## The work function and density of states near the Fermi level of films that contain carbon

We look at 14 films that contain carbon in this table. The columns hold the work function and density of states near the Fermi level. Every value was calculated with GPAW 26.7.0 using PBE. The crystal structures were relaxed beforehand, with PBEsol.

```
crystal          crystal structure                     film  work function (eV)  DOS within 0.2 eV of the Fermi level (states/eV per atom)
Si3Ge3C2(11-20)               P3m1                    8.4 Å                4.35                                                      0.252
NbGaC2(11-20)                P-3m1                    5.3 Å                4.54                                                      0.247
HfTiC2(110)                 P4/mmm                    8.9 Å                4.05                                                      0.172
W6C5(010)                     C2/m                    4.6 Å                4.87                                                      0.675
W5Si5Ge3C2(100)                  –    8 Å, C at the surface                4.70                                                      0.468
Ti2C(11-20)                   R-3m                    6.1 Å                3.10                                                      1.229
Zr3Hf2C5(110)                    –   8 Å, Hf at the surface                3.69                                                      0.477
TaWC(11-20)                   P3m1                    9.2 Å                3.97                                                      0.661
TiVC2(110)                  P4/mmm                   12.6 Å                4.10                                                      0.360
NbC(001)                 rock salt                    4.4 Å                3.36                                                      0.356
Hf2TiC3(10-10)               P-3m1                   11.1 Å                3.58                                                      0.446
YB2C2(101)                  P4/mbm                   10.2 Å                3.48                                                      0.208
HfC(001)                         –  12 Å, Hf at the surface                4.14                                                      0.144
ZrAlC2(110)                 P4/mmm                   11.4 Å                4.05                                                      0.619
```

In this set, W6C5(010) has the largest work function: 4.87 eV. Ti2C(11-20) lies at the other end, with 3.10 eV. Look at the work function and density of states near the Fermi level columns side by side. No clear trend appears in this set.